We calculated the change in volume per atom and distance to the site's neighbours of 19 point defects in crystals that contain antimony with SevenNet-0, using SevenNet, and collect the results here.

```
crystal     crystal structure                                                             defect  change in volume (%)  mean distance to neighbours (Å)
Al4Sb3As                  R3m  S-doped, +3% biaxial strain in the (0001) plane, cell of 32 atoms                 -1.81                            2.426
In3Sb2P                  P3m1                                          S-doped, cell of 24 atoms                 -1.77                            2.682
Al4InSb5                  R3m                                         Ge-doped, cell of 30 atoms                 -1.29                            2.510
Al4SbAs3                 Amm2                                                             25% Ge                 -1.29                            2.461
Ga4Sb3P                 P-43m                                                           8.33% Se                 -1.15                            2.585
Mn2NiPdSb2                R3m                    12.5% V, +2% biaxial strain in the (0001) plane                 -0.40                            2.558
AlGaInBSb4                 Cm                                         Si-doped, cell of 32 atoms                 -0.29                            2.706
NiSb                NiAs type                                                           12.5% Fe                 -0.29                            2.584
In2Ni3Sb2                  Cm                                                           6.67% Co                 -0.14                            2.619
Al5SbAs4                  I-4                                         Sn-doped, cell of 40 atoms                 -0.07                            2.620
GaSb              zinc blende                                                            3.7% Ag                  0.17                            2.754
AlGa3Sb4                 Amm2                                         Te-doped, cell of 32 atoms                  0.66                            2.811
Mo3Sb7                  Im-3m                                         Pb-doped, cell of 40 atoms                  0.84                            3.093
AlSb                   Cmc2_1                  25% Te, +0.5% biaxial strain in the (11-20) plane                  0.99                            2.764
LaFe4Sb12                Im-3                                                           12.5% Ru                  1.02                            2.653
Al4SbAsP2                  Pm                                         Sn-doped, cell of 32 atoms                  1.21                            2.623
In3SbAsN                 P3m1                                         Se-doped, cell of 24 atoms                  1.81                            2.724
In4SbAs3                 Amm2                                                           16.7% Sn                  2.26                            2.781
AlBSb2                  P-4m2                                         Ge-doped, cell of 32 atoms                  3.08                            2.721
```

As a rule, the distance to the site's neighbours is larger where the change in volume per atom is larger, with some exceptions. Compare Ge-doped AlBSb2 and Pb-doped Mo3Sb7. The change in volume per atom is larger for Ge-doped AlBSb2 (3.08 % against 0.84 %), but the distance to the site's neighbours of Ge-doped AlBSb2 is smaller (2.721 Å against 3.093 Å), contrary to the trend.

A second exception is NiSb with 12.5% Fe against S-doped In3Sb2P: NiSb with 12.5% Fe has the larger change in volume per atom (-0.29 % against -1.77 %), yet its distance to the site's neighbours of 2.584 Å is smaller than the 2.682 Å of S-doped In3Sb2P. Of all the crystals listed, Ge-doped AlBSb2 has the largest change in volume per atom (3.08 %) and S-doped Al4Sb3As the smallest (-1.81 %).